Computed Young's modulus and elastic constant C13 of crystals of three elements

We computed Young's modulus and elastic constant C13 with SevenNet-l3i5 in SevenNet for 13 crystals of three elements, and the table gives the results.

| crystal | Young's modulus (GPa) | C13 (GPa) |
|---|---|---|
| V4SeS7 (R3m) | 27 | 19 |
| In2CO (P3m1) | 98 | 74 |
| Al2SbP (P-4m2) | 77 | 47 |
| ZrMo2Si2 (I4/mmm) | 143 | 133 |
| GeSnSe2 (P4/mmm) | 72 | 14 |
| MgBi2O6 (P4_2/mnm) | 134 | 82 |
| TaGaC2 (P6_3mc) | 164 | 200 |
| Zr3C2N (I4/mmm) | 352 | 121 |
| Al2Co3Ni3 (P-6m2) | 145 | 120 |
| Al7Co4Ag3 (P3m1) | 92 | 97 |
| Sr2AgO4 (I4/mmm) | 114 | 57 |
| LaZn2B (P6_222) | 21 | 38 |
| ZrTaN2 (P-6) | 278 | 149 |

The Young's modulus and the elastic constant C13 move in the same direction for most of these crystals, with a higher Young's modulus generally meaning a higher elastic constant C13. Look at GeSnSe2 and LaZn2B to see that the rule is not strict: GeSnSe2 has a higher Young's modulus (72 GPa against 21 GPa), but a lower elastic constant C13 (14 GPa against 38 GPa). If we split the table, the 3 crystals that contain zirconium average 134 GPa in elastic constant C13, the remaining ones 75 GPa. The highest elastic constant C13 in the table belongs to TaGaC2 (200 GPa), the lowest to GeSnSe2 (14 GPa).